Crystals of space group I4/mmm and their Poisson's ratio and elastic constant C44

The Poisson's ratio and elastic constant C44 given here for 8 crystals of space group I4/mmm are calculated values, obtained with PBEsol in GPAW.

\begin{tabular}{lrr}
\hline
crystal & Poisson's ratio & C44 (GPa) \\
\hline
Ge & 0.266 & 35.9 \\
TaSi2 & 0.194 & 195.0 \\
TiMo2 & 0.304 & 73.9 \\
Na & 0.341 & 6.2 \\
Ca4As2O & 0.213 & 38.4 \\
Li3Ag & 0.326 & 22.9 \\
Li2PdH4 & 0.322 & 5.5 \\
Si & 0.278 & 48.9 \\
\hline
\end{tabular}

In most cases, the Poisson's ratio is lower where the elastic constant C44 is higher. One departure is seen for TiMo2, whose elastic constant C44 of 73.9 GPa is higher than the 35.9 GPa of Ge, while its Poisson's ratio of 0.304 is higher than the 0.266 of Ge. With 195.0 GPa, the elastic constant C44 of TaSi2 is the highest in the table. That of Li2PdH4, 5.5 GPa, is the lowest.